The linear thermal expansion coefficients at 300 K of 7 crystals of space group Imm2 were calculated with PBEsol by means of Quantum ESPRESSO. The values are reported in the table below. The column of mean atomic masses is derived from the formulae and does not depend on the calculations.

\begin{tabular}{lrr}
\hline
crystal & mean atomic mass (u) & linear thermal expansion at 300 K (×10⁻⁶/K) \\
\hline
Mg4H5F3 & 13 & 8.4 \\
Sc3AlN4 & 27 & 6.8 \\
B3Sb2As & 58 & 4.4 \\
SiGe & 50 & 3.7 \\
B3P2N & 18 & 3.5 \\
Al2BP3 & 26 & 3.4 \\
AlB2P3 & 24 & 3.1 \\
\hline
\end{tabular}

When the entries are compared, no systematic connection is found between the linear thermal expansion coefficient at 300 K and the mean atomic mass. The values of the linear thermal expansion coefficient at 300 K extend from 3.1 ×10⁻⁶/K, obtained for AlB2P3, up to 8.4 ×10⁻⁶/K, obtained for Mg4H5F3.